# Values of elastic constant C11, density and elastic constant C33 for crystals of space group P-3m1

This table contains calculated elastic constant C11, density and elastic constant C33 for 14 crystals of space group P-3m1. Method: r2SCAN. Code: VASP 6.6.1.

\begin{tabular}{lrrr}
\hline
crystal & C11 (GPa) & density (g/cm³) & C33 (GPa) \\
\hline
Ta2NbC3 & 617.8 & 12.145 & 579.1 \\
Hf2TeN2 & 265.4 & 10.482 & 251.8 \\
Hf2SeN2 & 299.1 & 10.370 & 287.4 \\
Hf2SN2 & 316.7 & 9.809 & 290.5 \\
Pb6SeS5 & 96.9 & 7.566 & 83.9 \\
SrCd2Bi2 & 69.0 & 7.410 & 58.1 \\
GaInCu2O4 & 203.9 & 6.313 & 426.5 \\
MgCdTe2 & 77.2 & 5.931 & 95.3 \\
BaMg2Bi2 & 68.8 & 5.869 & 65.9 \\
AlGaCu2O4 & 285.2 & 5.728 & 557.6 \\
MgCdSe2 & 105.6 & 5.578 & 136.9 \\
YSc2N3 & 387.8 & 4.883 & 407.6 \\
KTlBr2 & 22.2 & 4.555 & 30.6 \\
CaMg2N2 & 232.1 & 2.964 & 193.3 \\
\hline
\end{tabular}

The elastic constant C11 is highest for Ta2NbC3 and lowest for KTlBr2, at 617.8 GPa and 22.2 GPa respectively. A higher elastic constant C33 mostly goes with a higher elastic constant C11 in these crystals. The trend does not hold for GaInCu2O4 relative to Hf2SeN2: elastic constant C33 426.5 GPa against 287.4 GPa, elastic constant C11 203.9 GPa against 299.1 GPa. The crystal with the higher elastic constant C33 thus has the lower elastic constant C11. The tendency also fails for AlGaCu2O4 relative to Hf2SN2. With a higher elastic constant C33 (557.6 GPa against 290.5 GPa), AlGaCu2O4 has an elastic constant C11 of 285.2 GPa, which is lower than the 316.7 GPa of Hf2SN2. The 3 crystals that contain cadmium have a mean elastic constant C11 of 83.9 GPa, the remaining ones 254.2 GPa. In the series Hf2SN2 316.7 GPa, Hf2SeN2 299.1 GPa, Hf2TeN2 265.4 GPa, only one element changes, descending its group, and the elastic constant C11 falls at every step.